Calculations with LDA, carried out in VASP, give the formation energy, band gap and mean nearest-neighbour distance of the 10 crystals of space group P31m listed below. The mean atomic mass follows from the chemical formula alone and is not a result of the calculations.

| crystal | formation energy (eV/atom) | band gap (eV) | mean nearest-neighbour distance (Å) | mean atomic mass (u) |
|---|---|---|---|---|
| SiGe6Sn5 | 0.0481 | 0.0 | 2.53 | 88.1 |
| B6As2PN3 | −0.1536 | 0.2 | 1.70 | 24.0 |
| In5BN6 | −0.2701 | 0.2 | 1.89 | 55.7 |
| Ga6AsP2N3 | −0.2796 | 0.0 | 2.06 | 49.8 |
| AlIn5N6 | −0.4400 | 0.4 | 2.03 | 57.1 |
| Zn6P3Br2Cl | −0.4454 | 0.0 | 2.32 | 56.7 |
| MgZn3Cd2Se6 | −0.6913 | 1.0 | 2.46 | 76.6 |
| Ta3Pb3SeS5 | −0.9784 | 0.0 | 2.56 | 117.0 |
| Sc3Al3In5BN12 | −0.9804 | 1.1 | 1.91 | 40.4 |
| HfWN | −1.0887 | 0.0 | 2.11 | 125.4 |

A tendency can be seen for the mean atomic mass to be higher in crystals whose mean nearest-neighbour distance is larger. An exception to the tendency is found in SiGe6Sn5 and HfWN, where the mean nearest-neighbour distance is larger for SiGe6Sn5 (2.53 Å versus 2.11 Å) while the mean atomic mass of SiGe6Sn5 is lower (88.1 u versus 125.4 u). Of all the entries, Ta3Pb3SeS5 reaches the largest mean nearest-neighbour distance and B6As2PN3 the smallest mean nearest-neighbour distance, at 2.56 Å and 1.70 Å respectively.